Computed density and volume per atom for crystals of space group C2/m that contain carbon

The table below lists the density and volume per atom of 11 crystals of space group C2/m that contain carbon, as calculated with PBE in GPAW.

```
crystal    density (g/cm³)  volume per atom (Å³)
TaWC                 15.72                  13.3
HfTa2C3              13.71                  11.6
Hf6TaC7              12.79                  12.4
Ta4NbVC4             12.17                  12.5
ZrHf7C8              11.76                  12.7
ZrTa2C3              11.54                  11.7
Hf2VC3               10.73                  11.5
TaNb3C2N2             9.64                  11.0
HfNb2C3               9.51                  11.6
HfV2C3                8.54                  10.3
Mo6C5                 8.45                  11.4
```

The density ranged from 8.45 g/cm³ for Mo6C5 to 15.72 g/cm³ for TaWC. A larger volume per atom was usually found in the crystals whose density was higher. One exception was HfTa2C3, whose density of 13.71 g/cm³ was higher than the 11.76 g/cm³ of ZrHf7C8, while its volume per atom, 11.6 Å³, was smaller than that of ZrHf7C8, 12.7 Å³. The densities reported here were the mean atomic mass divided by the volume per atom, taken in u and Å³ respectively and multiplied by 1.6605 to give g/cm³. The density increased steadily along the series HfV2C3 8.54 g/cm³, HfNb2C3 9.51 g/cm³, HfTa2C3 13.71 g/cm³, in which a single element was replaced by the one below it in the same group. A mean density of 12.60 g/cm³ was found for the 6 crystals that contain tantalum, against 9.80 g/cm³ for the rest.